Point defects in crystals that contain titanium: outward shift of the neighbours, defect formation energy and maximum shift of a host atom

Here are 9 point defects in crystals that contain titanium. The outward shift of the neighbours, defect formation energy and maximum shift of a host atom in each row come from SevenNet-0 calculations run in SevenNet.

```
crystal     crystal structure                                               defect  mean outward shift of neighbours (Å)  defect formation energy (eV)  max. shift of a host atom (Å)
TiO                      C2/m           Ti vacancy (site 2 of 3), cell of 29 atoms                                 0.095                        -4.170                           0.15
TiN                 rock salt                          N vacancy, cell of 31 atoms                                 0.086                        -0.903                           0.09
ZrHfTiN3                 Imm2                         Hf vacancy, cell of 29 atoms                                 0.117                         3.277                           0.13
Hf4TiC2N3                 R3m            N vacancy (site 1 of 3), cell of 29 atoms                                 0.036                         3.523                           0.06
ZrTi2Pb3O9               P4mm            O vacancy (site 4 of 6), cell of 29 atoms                                 0.468                         4.553                           0.47
Zr2HfTiO8                C222  O vacancy (next to 1 Ti and 2 Zr), cell of 35 atoms                                 0.053                         5.410                           0.16
BaTiO3                   P4mm                         Ba vacancy, cell of 29 atoms                                 0.052                         8.140                           0.11
TiSiO4                     P2           Ti vacancy (site 2 of 3), cell of 35 atoms                                -0.118                        14.550                           0.95
ZrHf2TiO8               I-42m                         Hf vacancy, cell of 23 atoms                                 0.348                        15.887                           0.49
```

Sorting by maximum shift of a host atom does not bring the outward shift of the neighbours into any clear order. Neutral defects only, with atoms exchanged with the pure elements.